# Calculated electron affinity, ionisation energy and minimum direct gap of films with (11-20) faces that contain nitrogen

Here I collect 12 films with (11-20) faces that contain nitrogen together with their electron affinity, ionisation energy and minimum direct gap. All values come from my own PBEsol calculations in VASP. For the structures I relied on a prior relaxation with PBE, a separate method from the one behind these numbers.

```
crystal,crystal structure,film,electron affinity (eV),ionisation energy (eV),minimum direct gap (eV)
ZnGeN2(11-20),R3m,9.7 Å,5.1,5.40,0.30
InN(11-20),wurtzite,5.3 Å,4.9,5.24,0.35
InAlN2(11-20),P3m1,10.0 Å,4.4,5.33,0.95
Al2InN3(11-20),–,"10 Å, In at the surface",4.2,5.28,1.10
B2PN(11-20),P3m1,8.7 Å,4.0,4.75,0.94
ScInN2(11-20),R-3m,9.9 Å,4.0,4.33,0.38
AlBPN(11-20),P3m1,7.9 Å,3.6,5.24,1.67
Al2PN(11-20),P3m1,3.5 Å,3.2,5.73,2.66
AlN(11-20),wurtzite,11.0 Å,2.9,5.85,2.91
BN(11-20),wurtzite,7.7 Å,2.8,6.68,4.14
YAl6In2N9(11-20),–,"10 Å, Y at the surface",2.6,4.06,1.46
ScAlN2(11-20),P3m1,8.4 Å,2.2,4.33,2.20
```

- Of the crystals in the table, BN(11-20) has the largest minimum direct gap (4.14 eV) and ZnGeN2(11-20) the smallest (0.30 eV).
- Where the electron affinity is larger, the minimum direct gap is mostly smaller.
- Not every pair fits. For Al2PN(11-20) and YAl6In2N9(11-20) the electron affinity is 3.2 eV and 2.6 eV, the minimum direct gap 2.66 eV and 1.46 eV, so Al2PN(11-20) has the larger minimum direct gap in spite of its larger electron affinity.
- Here is another case that does not fit. Compared with ScInN2(11-20), InAlN2(11-20) has the larger electron affinity, 4.4 eV against 4.0 eV, and still its minimum direct gap is larger: 0.95 eV as opposed to 0.38 eV.
- If I average the minimum direct gap over the 5 crystals that contain indium, I get 0.85 eV. For the rest the mean is 2.12 eV.